The table below lists mean nearest-neighbour distance and formation energy for 12 crystals of space group R3m that contain carbon, all calculated with LDA in CP2K.

```
crystal     mean nearest-neighbour distance (Å)  formation energy (eV/atom)
SiGe2C2                                   2.017                      0.7319
Si3GeSn2C4                                1.972                      0.4545
HgTe2C                                    2.357                      0.9697
Si6SnC                                    2.142                      0.2836
VSiBC                                     1.836                     -0.0308
ZnTe2C                                    2.208                      0.7817
SnPbSeC                                   2.387                      0.6177
Si4SnC5                                   1.885                      0.0699
SiC                                       1.869                     -0.2565
SiPb2C2                                   2.179                      1.3442
SnC                                       2.146                      0.8258
SiSn2C2                                   2.115                      1.0876
```

- Of all entries, SnPbSeC shows the largest mean nearest-neighbour distance, 2.387 Å, and VSiBC the smallest, 1.836 Å.
- There is a tendency for mean nearest-neighbour distance and formation energy to rise together: where the mean nearest-neighbour distance is larger, the formation energy is usually higher too.
- SnPbSeC goes against this: its mean nearest-neighbour distance is larger than that of SiSn2C2 (2.387 Å against 2.115 Å), yet its formation energy is lower, 0.6177 eV/atom against 1.0876 eV/atom.
- Each heavier member of the group gives a larger value of mean nearest-neighbour distance: SiGe2C2 2.017 Å, SiSn2C2 2.115 Å, SiPb2C2 2.179 Å.